### Poisson's ratio and minimum direct gap across crystals of four elements

For 10 crystals of four elements I calculated the Poisson's ratio and minimum direct gap with PBE, using VASP. The results are in the table below. I took the mean atomic mass straight from the formula, not from the calculations.

<table>
<tr><th>crystal</th><th>structure</th><th>mean atomic mass (u)</th><th>Poisson's ratio</th><th>minimum direct gap (eV)</th></tr>
<tr><td>Sc3CuTe2S3</td><td>P-62m</td><td>61.09</td><td>0.45</td><td>1.230</td></tr>
<tr><td>AlInCdO4</td><td>R3m</td><td>45.46</td><td>0.37</td><td>1.066</td></tr>
<tr><td>KNaHI</td><td>P4mm</td><td>47.50</td><td>0.35</td><td>3.711</td></tr>
<tr><td>LaScB2O6</td><td>R-3</td><td>30.15</td><td>0.34</td><td>4.638</td></tr>
<tr><td>LiCdPO4</td><td>I-4</td><td>30.62</td><td>0.34</td><td>3.738</td></tr>
<tr><td>ZnCdHgTe3</td><td>Cm</td><td>126.86</td><td>0.31</td><td>0.152</td></tr>
<tr><td>Rb2NaYF6</td><td>Fm-3m</td><td>39.68</td><td>0.27</td><td>6.492</td></tr>
<tr><td>Al2Ga2SiO8</td><td>C2/m</td><td>26.88</td><td>0.26</td><td>3.204</td></tr>
<tr><td>Al4SbAs2P</td><td>Cm</td><td>51.31</td><td>0.26</td><td>0.959</td></tr>
<tr><td>Y2ScInN4</td><td>R-3m</td><td>49.20</td><td>0.25</td><td>1.508</td></tr>
</table>

Between mean atomic mass and Poisson's ratio there is no clear pattern in this table. Of all entries, Sc3CuTe2S3 has the highest Poisson's ratio, at 0.45, and Y2ScInN4 has the lowest, at 0.25.

These calculations say nothing about whether every crystal listed here can actually be made, and some are known only on paper.